### Calculated maximum atomic spin moment, distance to the site's neighbours and gap between filled and empty levels of platinum-doped crystals

The table gives maximum atomic spin moment, distance to the site's neighbours and gap between filled and empty levels for 10 platinum-doped crystals, calculated with PBEsol in the unnamed plane-wave code.

| crystal | crystal structure | defect | max. spin moment of an atom (μB) | mean distance to neighbours (Å) | gap between filled and empty levels (eV) |
|---|---|---|---|---|---|
| Nb2O5 | C2/c | Pt-doped, cell of 28 atoms | 0.28 | 1.966 | 0.00 |
| AuPO4 | C2/c | Pt-doped, cell of 36 atoms | 0.44 | 1.952 | 0.08 |
| LiNbO3 | R3c | Pt-doped, cell of 70 atoms | 0.64 | 2.303 | 0.00 |
| SiO2 | P4_12_12 | Pt-doped, cell of 24 atoms | 0.75 | 1.903 | 0.11 |
| ZnS | wurtzite | Pt-doped, cell of 36 atoms | 0.76 | 2.359 | 0.08 |
| ZnO | wurtzite | Pt-doped, cell of 36 atoms | 0.95 | 2.155 | 0.23 |
| GaN | wurtzite | Pt-doped, cell of 36 atoms | 1.09 | 2.096 | 0.27 |
| MgO | rock salt | Pt-doped, cell of 54 atoms | 1.21 | 2.237 | 0.83 |
| NiSnF6 | R-3 | Pt-doped, cell of 32 atoms | 1.69 | 1.964 | 0.99 |
| Ba2CoO4 | Pnma | Pt-doped, cell of 28 atoms | 2.73 | 1.927 | 0.00 |

The distance to the site's neighbours and the maximum atomic spin moment appear unrelated across this table. For Pt-doped Nb2O5 and Pt-doped NiSnF6 the distance to the site's neighbours is nearly equal, 1.966 Å against 1.964 Å, whilst the maximum atomic spin moment is 0.28 μB against 1.69 μB. The smallest distance to the site's neighbours is that of Pt-doped SiO2, 1.903 Å. The largest is that of Pt-doped ZnS, 2.359 Å.